Table of density, mean nearest-neighbour distance and band gap for crystals that contain oxygen

For 9 crystals that contain oxygen, we calculated the density, mean nearest-neighbour distance and band gap with AM05, using ABINIT, and gathered the results in the table. The mean atomic mass is simply worked out from the formula, not calculated like the other properties.

```
crystal     structure  density (g/cm³)  mean nearest-neighbour distance (Å)  mean atomic mass (u)  band gap (eV)
Ca3SnO          Pm-3m             3.86                                2.591                 50.99            0.0
BaO         rock salt             6.02                                2.765                 76.66            2.0
Ba2ZrSnO6       Fm-3m             6.70                                2.248                 58.06            4.0
SrO         rock salt             5.08                                2.568                 51.81            3.3
Sr2ZrSnO6       Fm-3m             5.82                                2.211                 48.12            4.2
BeO          wurtzite             3.02                                1.645                 12.51            7.6
BaSrZrTiO6      F-43m             5.76                                2.156                 46.00            2.4
BaSrO2         P4/mmm             5.55                                2.676                 64.24            2.1
SrCaO2           R-3m             4.35                                2.457                 39.92            3.3
```

Crystals with a larger band gap tend to have a smaller mean nearest-neighbour distance, though not in every case. The trend does not hold for Ba2ZrSnO6 and BaSrZrTiO6. With 4.0 eV against 2.4 eV, Ba2ZrSnO6 is the one whose band gap is larger, but its mean nearest-neighbour distance is larger (2.248 Å against 2.156 Å).